The following table brings together 17 crystals of space group P4/mmm that contain gold, with elastic constant C33, elastic constant C44, density and elastic constant C13 for each, as calculated with MACE-MPA-0 in the program MACE.

| crystal | C33 (GPa) | C44 (GPa) | density (g/cm³) | C13 (GPa) |
|---|---|---|---|---|
| Ni2AuSn | 151.80 | 69.50 | 12.110 | 121.38 |
| Ca2GaAuO4 | 143.56 | 9.25 | 6.303 | 16.79 |
| Cs2GaAuI6 | 19.19 | 7.39 | 5.170 | 12.26 |
| Mg2NiAu | 100.89 | 60.36 | 7.806 | 76.82 |
| Cs2AuAsI6 | 14.02 | 5.04 | 5.041 | 7.78 |
| AlInAu6 | 129.43 | 5.59 | 15.198 | 105.79 |
| Au6PdPt | 176.07 | 45.40 | 17.718 | 136.29 |
| Fe6AuPt | 188.97 | 89.69 | 11.344 | 144.10 |
| Cs2AlAuI6 | 24.36 | 5.68 | 4.997 | 10.15 |
| FeAuIr6 | 448.65 | 156.42 | 20.027 | 228.94 |
| Cs2AuPI6 | 15.56 | 6.27 | 5.189 | 8.70 |
| LaTi2AuO6 | 287.27 | 35.81 | 7.276 | 152.27 |
| MgZnNiAu | 113.72 | 64.61 | 9.402 | 85.94 |
| BaYAu2O5 | 72.60 | 10.61 | 8.369 | 67.02 |
| Mn2GaAu | 127.66 | 57.00 | 10.302 | 84.27 |
| Mn6InAuC2 | 235.10 | 78.85 | 8.761 | 83.51 |
| FeAuPd6 | 197.47 | 82.14 | 12.007 | 133.38 |

Of all the crystals listed, FeAuIr6 has the highest density, namely 20.027 g/cm³, and Cs2AlAuI6 the lowest, namely 4.997 g/cm³. In most cases, the crystals with the higher elastic constant C13 are also the ones with the higher density. The comparison between LaTi2AuO6 and AlInAu6 breaks the pattern. The elastic constant C13 is 152.27 GPa for LaTi2AuO6 and 105.79 GPa for AlInAu6, but the density of LaTi2AuO6, 7.276 g/cm³, is lower than the 15.198 g/cm³ found for AlInAu6. Taken as a group, the 4 crystals that contain iodine reach an average density of 5.099 g/cm³, whereas the rest average 11.279 g/cm³.